This data set contains 7 crystals of space group Immm that contain cobalt. For each, GPAW with PBE provides the calculated mean nearest-neighbour distance, formation energy and lattice parameter c.

```json
[
  {"crystal": "Co2RuSi6", "mean nearest-neighbour distance (Å)": 2.344, "formation energy (eV/atom)": -0.375, "c (Å)": 11.3789},
  {"crystal": "Co2MoB4", "mean nearest-neighbour distance (Å)": 1.938, "formation energy (eV/atom)": -0.408, "c (Å)": 12.4455},
  {"crystal": "Co2NiSi6", "mean nearest-neighbour distance (Å)": 2.323, "formation energy (eV/atom)": -0.450, "c (Å)": 11.4184},
  {"crystal": "Co2PdSi6", "mean nearest-neighbour distance (Å)": 2.350, "formation energy (eV/atom)": -0.381, "c (Å)": 11.4808},
  {"crystal": "Sc3CoC4", "mean nearest-neighbour distance (Å)": 1.873, "formation energy (eV/atom)": -0.536, "c (Å)": 11.9582},
  {"crystal": "AlCo3", "mean nearest-neighbour distance (Å)": 2.458, "formation energy (eV/atom)": -0.199, "c (Å)": 8.0409},
  {"crystal": "FeCo4", "mean nearest-neighbour distance (Å)": 2.488, "formation energy (eV/atom)": 0.017, "c (Å)": 12.6294}
]
```

As a rule, though not without exceptions, the mean nearest-neighbour distance is larger where the formation energy is higher. Co2RuSi6 breaks the pattern relative to Co2PdSi6. Its formation energy is higher (-0.375 eV/atom against -0.381 eV/atom), while its mean nearest-neighbour distance is smaller (2.344 Å against 2.350 Å). The table's highest formation energy belongs to FeCo4 (0.017 eV/atom), its lowest to Sc3CoC4 (-0.536 eV/atom).